# Computed minimum direct gaps of crystals of space group R3m

We calculated minimum direct gaps for 10 crystals of space group R3m. The method was RPBE and the program was SIESTA. The results are collected in the table below. Before these calculations, each structure had been relaxed with PBEsol. Keep in mind that the mean atomic mass is fixed by the formula. It is not an outcome of the calculations.

| crystal | minimum direct gap (eV) | mean atomic mass (u) |
|---|---|---|
| AlInCd3O6 | 0.325 | 52.28 |
| GeTe | 0.420 | 100.11 |
| Al2Ga5As6P | 1.172 | 63.08 |
| Y2Sc2InN5 | 1.242 | 45.26 |
| MgScGaO4 | 3.469 | 29.00 |
| BaSrTi2O6 | 2.088 | 41.67 |
| Al2AsP | 2.358 | 39.96 |
| Mg3AlInO6 | 2.911 | 28.25 |
| Al2SbAs | 0.601 | 62.66 |
| AlGa2In2N5 | 0.706 | 46.61 |

Of all the crystals here, MgScGaO4 has the largest minimum direct gap, with 3.469 eV. The smallest minimum direct gap is found for AlInCd3O6, with 0.325 eV. On the whole, a higher mean atomic mass goes with a smaller minimum direct gap in this table. A few crystals may not follow this. Not every pair fits. Compare Al2Ga5As6P (mean atomic mass 63.08 u, minimum direct gap 1.172 eV) with AlInCd3O6 (mean atomic mass 52.28 u, minimum direct gap 0.325 eV). The mean atomic mass is higher for Al2Ga5As6P, and yet the minimum direct gap is larger. The 4 crystals that contain oxygen have a mean minimum direct gap of 2.198 eV. For the rest, the mean is 1.083 eV.